# Elastic constant C44, minimum optical phonon frequency and elastic constant C11 computed for crystals that contain aluminium

The elastic constant C44, minimum optical phonon frequency and elastic constant C11 given below for 17 crystals that contain aluminium come from calculations with LDA in SIESTA.

| crystal | C44 (GPa) | min. optical phonon at Γ (cm⁻¹) | C11 (GPa) |
|---|---|---|---|
| Al2Co (antifluorite) | 50.31 | 287.1 | 216.5 |
| ScAlN2 (P4/mmm) | 212.42 | 223.2 | 517.5 |
| AlInO3 (R3m) | 109.80 | 186.4 | 314.6 |
| YAlN2 (R-3m) | 112.68 | 175.4 | 362.2 |
| Al2NiRu (P4/mmm) | 125.28 | 173.8 | 331.9 |
| AlGaAu (half-Heusler) | 38.51 | 167.9 | 131.6 |
| Al2NiRh (P4/mmm) | 134.84 | 159.4 | 297.1 |
| AlBAsN (R3m) | 74.35 | 156.3 | 350.9 |
| LiAlPtSn (F-43m) | 33.04 | 124.7 | 127.2 |
| Al3As2P (I-4m2) | 56.29 | 91.1 | 145.7 |
| LiAlS2 (P3m1) | 13.24 | 78.2 | 90.3 |
| AlGa2As3 (I-4m2) | 55.10 | 72.8 | 139.1 |
| AlGaSe3 (R-3) | 22.66 | 65.3 | 135.1 |
| AlIn2Sb2P (I-4m2) | 36.67 | 49.8 | 100.0 |
| LiAl2AgTe4 (I-4) | 21.26 | 36.5 | 55.8 |
| Al4Se3S (P3m1) | 8.68 | 21.5 | 100.2 |
| Al5Co (R-3c) | 9.34 | -94.7 | 202.1 |

The elastic constant C44 and the minimum optical phonon frequency broadly rise together: a higher elastic constant C44 usually comes with a higher minimum optical phonon frequency. Al2NiRh and Al2Co run against this tendency. Although the elastic constant C44 of Al2NiRh is higher, 134.84 GPa as against 50.31 GPa, its minimum optical phonon frequency (159.4 cm⁻¹) is lower than that of Al2Co (287.1 cm⁻¹).

Negative values among the phonon frequencies in the table represent imaginary frequencies. Their presence means that this form of the structure is not stable.